Overview of minimum direct gap, electron affinity and ionisation energy in films that contain oxygen

Each of the 8 films that contain oxygen in the table was calculated with PBEsol+D3 in SIESTA 5.4.2, and the columns give the resulting minimum direct gap, electron affinity and ionisation energy. Before these calculations, all structures had been relaxed with PBE.

```
crystal         crystal structure    film  minimum direct gap (eV)  electron affinity (eV)  ionisation energy (eV)
Al2O3(100)                   C2/m   5.8 Å                     4.07                    3.08                   7.119
AlGaO3(11-20)                 R3c   4.9 Å                     1.88                    4.93                   6.802
Mg2SnO4(100)                 Pbam  13.0 Å                     1.75                    4.81                   6.409
ZnO(10-10)               wurtzite   5.7 Å                     1.56                    4.41                   5.970
GeSnO4(001)                I4_1/a   5.5 Å                     1.22                    6.48                   7.632
Zn2CdO3(11-20)               P3m1   6.7 Å                     1.15                    4.69                   5.839
Cd2SiO4(010)                 Pbam  14.6 Å                     0.43                    4.72                   5.151
InCuO2(11-20)            P6_3/mmc   6.7 Å                     0.32                    4.49                   4.788
```

The ionisation energy generally follows the minimum direct gap: a larger minimum direct gap mostly comes with a higher ionisation energy. AlGaO3(11-20) has a larger minimum direct gap than GeSnO4(001) (1.88 eV against 1.22 eV), yet its ionisation energy is lower: 6.802 eV against 7.632 eV. The minimum direct gap ranges from 0.32 eV for InCuO2(11-20) to 4.07 eV for Al2O3(100).